# Crystals of three elements: calculated mean nearest-neighbour distance and formation energy

The table below lists the mean nearest-neighbour distance and formation energy of 15 crystals of three elements, which I calculated with SevenNet-0 in SevenNet.

| crystal | mean nearest-neighbour distance (Å) | formation energy (eV/atom) |
|---|---|---|
| ThZr2O6 (P-31m) | 2.1519 | -3.4684 |
| TaSeO (Cmmm) | 2.2069 | -1.5816 |
| GaBiO3 (R32) | 2.0993 | -1.4150 |
| Mg4CdS5 (I-4m2) | 2.4777 | -1.2574 |
| In2Os2O7 (Fd-3m) | 2.0505 | -1.1947 |
| ZnBeS2 (P3m1) | 2.1816 | -0.8808 |
| Mg7HgTe8 (Pm) | 2.8145 | -0.8087 |
| LaGaIn (P-6m2) | 2.9475 | -0.5646 |
| Zn2NiPd (P4/mmm) | 2.5577 | -0.4079 |
| AlIn3P4 (P-43m) | 2.4710 | -0.3194 |
| NbSi6C7 (R3m) | 1.9039 | -0.2225 |
| InCo4P (P-6m2) | 2.3665 | 0.0364 |
| CoNiPd (P3m1) | 2.5077 | 0.1019 |
| Si3Ge2C3 (P3m1) | 1.9117 | 0.2385 |
| TaSi3Ge4 (P-43m) | 2.4539 | 0.3094 |

I could not see any clear link between the mean nearest-neighbour distance and the formation energy in these results. With almost equal mean nearest-neighbour distance, 2.4777 Å for Mg4CdS5 and 2.4539 Å for TaSi3Ge4, the two still differed clearly in formation energy, -1.2574 eV/atom against 0.3094 eV/atom.